The table lists the mean nearest-neighbour distance, density and minimum direct gap of 16 crystals of space group C2/m, calculated with PBEsol in GPAW.

```
crystal     mean nearest-neighbour distance (Å)  density (g/cm³)  minimum direct gap (eV)
Sr3PbF8                                    2.50              5.3                     5.27
Lu2Si2O7                                   1.74              6.2                     4.62
ZrSi2GeO8                                  1.83              5.1                     2.99
Mg2ZnO3                                    2.11              4.7                     2.98
KSc2CuO4                                   1.99              4.0                     2.78
KSc2AgO4                                   2.14              4.8                     2.76
Ca3PbO4                                    2.38              5.6                     2.62
V2Cd2O7                                    1.80              4.8                     2.58
Sr2PtSeO6                                  1.98              6.1                     2.24
KTlO                                       2.44              6.3                     1.73
Cs2GeSe3                                   2.75              4.3                     1.73
Rb2GeSe3                                   2.70              3.9                     1.53
Sr2HfSnN4                                  2.33              7.7                     1.34
GeSe4C                                     2.04              4.3                     0.58
Si                                         2.34              2.2                     0.42
Cs4NiPdBi4                                 3.01              6.6                     0.30
```

In these results, density and minimum direct gap did not appear to be related in any clear way. The calculated density was highest for Sr2HfSnN4 (7.7 g/cm³) and lowest for Si (2.2 g/cm³).